Using SIESTA at the PBE level, the maximum atomic spin moment and gap between filled and empty levels were computed for 7 point defects in crystals that contain vanadium, and the table below reports them. The structures used here were relaxed beforehand with PBEsol, a separate method from the one used for the properties.

| crystal | crystal structure | defect | max. spin moment of an atom (μB) | gap between filled and empty levels (eV) |
|---|---|---|---|---|
| VTl3S4 | I-43m | I-doped, cell of 32 atoms | 0.9 | 0.00 |
| VAlSe4 | I-4 | V-on-Al antisite, +1.2% biaxial strain in the (001) plane, cell of 30 atoms | 1.0 | 0.00 |
| Na3VO4 | I-42m | V vacancy, cell of 31 atoms | 0.3 | 0.79 |
| Ta3VO10 | Amm2 | 10% N | 0.7 | 0.75 |
| V2CoO6 | C2/m | V vacancy, cell of 26 atoms | 2.7 | 0.22 |
| YVO4 | I4_1/amd | V-on-Y antisite, cell of 36 atoms | 1.8 | 0.82 |
| VCoNiSi3 | R3m | Co-on-Si antisite (next to 3 Co and 1 Ni), cell of 24 atoms | 1.0 | 0.25 |

Among all entries, the V vacancy in V2CoO6 shows the largest maximum atomic spin moment and the V vacancy in Na3VO4 the smallest maximum atomic spin moment, with values of 2.7 μB and 0.3 μB respectively. In this table, gap between filled and empty levels and maximum atomic spin moment show no clear relation to each other.